**Band gap, electron affinity and ionisation energy of films that contain tellurium**

This section treats 8 films that contain tellurium. The table gives their band gap, electron affinity and ionisation energy, each computed with AM05 in SIESTA 5.4.2. Before these calculations, we relax the crystal structures with PBEsol.

```
crystal            crystal structure    film  band gap (eV)  electron affinity (eV)  ionisation energy (eV)
SnPb2TeSe2(010)                 Imm2   9.3 Å           0.50                    3.72                   4.216
YInTeSe(11-20)                   R3m   6.3 Å           1.13                    2.99                   4.119
ScZn2Te3H(11-20)               P-6m2   5.8 Å           0.67                    4.37                   5.032
CdHg2Te3(010)                   Imm2  13.8 Å           0.85                    4.08                   4.928
GeSn4Te4Se(11-20)                R3m   6.5 Å           0.38                    4.04                   4.418
Cd3Te2Se(100)                  I-4m2   4.5 Å           2.11                    3.18                   5.290
GaCuTeS(11-20)                   R3m   4.0 Å           1.81                    3.43                   5.243
Pb3Te2Se(110)                 I4/mmm  12.7 Å           1.02                    3.51                   4.528
```

For the band gap, Cd3Te2Se(100) marks the upper end of the table at 2.11 eV, and GeSn4Te4Se(11-20) marks the lower end at 0.38 eV. As a rule, though not without exception, the crystals with the larger electron affinity show the smaller band gap. Compare ScZn2Te3H(11-20) with GeSn4Te4Se(11-20). The electron affinity of ScZn2Te3H(11-20) is larger (4.37 eV against 4.04 eV), while its band gap is larger (0.67 eV against 0.38 eV). Likewise, CdHg2Te3(010) reaches a larger electron affinity than SnPb2TeSe2(010) (4.08 eV versus 3.72 eV) and still has a larger band gap, with 0.85 eV against 0.50 eV.